Listing of band gap and Poisson's ratio for crystals of space group Pm

The table lists band gap and Poisson's ratio for 11 crystals of space group Pm, calculated with rVV10 in the unnamed plane-wave code.

| crystal | band gap (eV) | Poisson's ratio |
|---|---|---|
| Ga4TeSe3 | 0.2 | 0.27 |
| BiSb3Se4S2 | 0.0 | 0.25 |
| As3PTe6 | 0.0 | 0.25 |
| Cu2C2SN2O | 1.9 | 0.35 |
| ZrTiP2Cl2 | 1.4 | 0.26 |
| TaNbMo2S8 | 0.0 | 0.25 |
| ZrTiSe6 | 0.0 | 0.29 |
| GePb3Se4 | 0.3 | 0.29 |
| Ag2C2SN2O | 1.9 | 0.40 |
| Al4Si4TeS3 | 1.3 | 0.26 |
| Au2C2SN2O | 1.6 | 0.36 |

Down one group, the Poisson's ratio shows no steady trend: Cu2C2SN2O 0.35, Ag2C2SN2O 0.40, Au2C2SN2O 0.36. As a rule, where the band gap is larger, the Poisson's ratio is higher too. Compare ZrTiP2Cl2 with ZrTiSe6: the band gap of ZrTiP2Cl2 is larger at 1.4 eV (against 0.0 eV), but its Poisson's ratio of 0.26 is lower than the 0.29 of ZrTiSe6.